Here we give the minimum direct gaps of 14 crystals of two elements. The values come from PBE calculations in CP2K. Before these calculations, all structures had been relaxed with PBEsol. The mean atomic mass comes from the formula alone, not from the calculations.

| crystal | structure | minimum direct gap (eV) | mean atomic mass (u) |
|---|---|---|---|
| In7Te10 | R32 | 1.0 | 122 |
| RuGe | P2_13 | 0.3 | 87 |
| HfO2 | C2/m | 5.4 | 70 |
| In2O3 | Pbcn | 0.9 | 56 |
| SiGe | R3m | 0.7 | 50 |
| SiGe | I-4m2 | 0.6 | 50 |
| SnO2 | P3_221 | 2.1 | 50 |
| SnO2 | I4/mmm | 1.6 | 50 |
| Ga2O3 | Pbcn | 2.6 | 37 |
| GeO2 | I4/mmm | 2.8 | 35 |
| GeO2 | Pccn | 3.3 | 35 |
| TiO2 | P6_222 | 3.5 | 27 |
| AlN | rock salt | 5.7 | 20 |
| SiO2 | Pbca | 5.7 | 20 |

Crystals with a larger minimum direct gap mostly have a lower mean atomic mass. There are exceptions. Ga2O3 and HfO2 are a counterexample. With 5.4 eV against 2.6 eV, HfO2 has the larger minimum direct gap. But its mean atomic mass is higher: 70 u, against 37 u for Ga2O3.